The formation energy and volume per atom listed here for 8 crystals that contain bismuth are calculated values. We obtained them with SevenNet-0 in SevenNet. The mean atomic mass in the table is not a result of the calculations. It follows directly from the formula.

```
crystal	structure	formation energy (eV/atom)	mean atomic mass (u)	volume per atom (Å³)
KBi2	cubic Laves	-0.32	152.4	36.95
ErBi	rock salt	-0.82	188.1	31.15
In2Bi	P6/mmm	0.02	146.2	29.35
Au2Bi	cubic Laves	0.00	201.0	22.21
ZrCoBi	half-Heusler	-0.40	119.7	20.42
Nb6BiSb	Pm-3	-0.07	111.0	19.16
TiZnBi2O6	Amm2	-1.82	62.7	15.24
AlB2BiO6	C2	-2.35	35.4	14.73
```

The volume per atom ranges from 14.73 Å³ for AlB2BiO6 to 36.95 Å³ for KBi2. As a rule, the volume per atom is larger where the mean atomic mass is higher. This is a tendency, not a strict law. Au2Bi and KBi2 are an example where the tendency fails: the mean atomic mass of Au2Bi is higher (201.0 u against 152.4 u), and still its volume per atom, 22.21 Å³, is smaller than the 36.95 Å³ found for KBi2.